**Calculated volume per atom and density for crystals of space group P4/mmm**

I ran PBE calculations in VASP for 13 crystals of space group P4/mmm, and the table gives the resulting volume per atom and density. The mean atomic mass was not a result of the calculations but followed from the formula.

| crystal | mean atomic mass (u) | volume per atom (Å³) | density (g/cm³) |
|---|---|---|---|
| MnFe2CoNi8 | 58 | 11.18 | 8.60 |
| HfV3N4 | 48 | 9.69 | 8.30 |
| CdPb3Te2S2 | 132 | 30.01 | 7.29 |
| HfSnSe4 | 102 | 25.24 | 6.72 |
| LaYNi2O6 | 44 | 10.87 | 6.74 |
| Ge5As3 | 73 | 20.14 | 6.06 |
| CdSn3O4 | 67 | 16.31 | 6.78 |
| Ca2SnPbO6 | 50 | 14.38 | 5.80 |
| TaNbSiC | 78 | 14.20 | 9.18 |
| NaTiNb2O6 | 35 | 12.56 | 4.66 |
| Ni2Ru3 | 84 | 12.71 | 10.99 |
| MnFeNi6 | 58 | 11.25 | 8.54 |
| BaSrCl4 | 61 | 31.26 | 3.25 |

Of all the crystals in the table, BaSrCl4 came out with the largest volume per atom, 31.26 Å³, while HfV3N4 came out with the smallest volume per atom, 9.69 Å³. Crystals with a larger volume per atom mostly had a higher mean atomic mass as well.

This did not hold for BaSrCl4 compared with Ni2Ru3. With a larger volume per atom of 31.26 Å³ against 12.71 Å³, BaSrCl4 still had a lower mean atomic mass, 61 u against 84 u. Taking only the 4 crystals that contain nickel, I got a mean volume per atom of 11.50 Å³. The others gave a mean of 19.31 Å³. Similar volume per atom did not mean similar mean atomic mass here: NaTiNb2O6 and Ni2Ru3 had 12.56 Å³ and 12.71 Å³, but 35 u and 84 u.